Here are 8 crystals of space group P4/mmm. Their density and mean nearest-neighbour distance were calculated with HSE06 in the unnamed code.

| crystal | density (g/cm³) | mean nearest-neighbour distance (Å) |
|---|---|---|
| Al2CoRu | 7.262 | 2.5071 |
| NiSiGe | 6.243 | 2.3704 |
| VCu3 | 8.246 | 2.5162 |
| V3W | 10.179 | 2.6128 |
| Al2RhRu | 8.182 | 2.5564 |
| LuYAl2O6 | 6.981 | 1.9837 |
| SrCuO2 | 5.766 | 2.1202 |
| CaPbF4 | 5.746 | 2.4359 |

V3W has the highest density (10.179 g/cm³), CaPbF4 the lowest (5.746 g/cm³). The density and the mean nearest-neighbour distance tend to move together: higher density, larger mean nearest-neighbour distance. Compare LuYAl2O6 and CaPbF4: the density of LuYAl2O6 is higher (6.981 g/cm³ against 5.746 g/cm³), while its mean nearest-neighbour distance is smaller (1.9837 Å against 2.4359 Å).